The table lists minimum optical phonon frequency and band gap for 13 crystals that contain barium, calculated with PBE in the unnamed plane-wave code.

```
crystal     structure  min. optical phonon at Γ (cm⁻¹)  band gap (eV)
BaBe3O4         P-62c                            86.23          4.345
Ba3CaNb2O9      P-3m1                            25.41          2.857
Ba2VSbO6         Amm2                          −125.30          2.843
BaSrTi2O6        P4mm                           −97.30          1.861
BaNa2Si4         Ima2                            30.50          1.044
Ba3SiSe          P3m1                            24.20          0.420
BaLaAgTeO6      F-43m                          −238.48          0.180
Ba2ZrNbO6      P4/mmm                            79.16          0.000
BaCaGa4P4       P-3m1                            49.27          0.000
Ba2TiRuO6      P4/mmm                          −141.67          0.000
BaCa4Si3       P4/mmm                            63.93          0.000
Ba4CdHgSn2       R-3m                            31.31          0.000
BaMgCd4Sb4       P2/m                           −38.99          0.000
```

7 crystals here contain oxygen. Their band gap averages 1.727 eV, against 0.244 eV for the others. Sorting by the minimum optical phonon frequency leaves the band gap without a clear pattern.

Where the table shows a negative frequency, the mode is imaginary. The structure in this form is then not stable.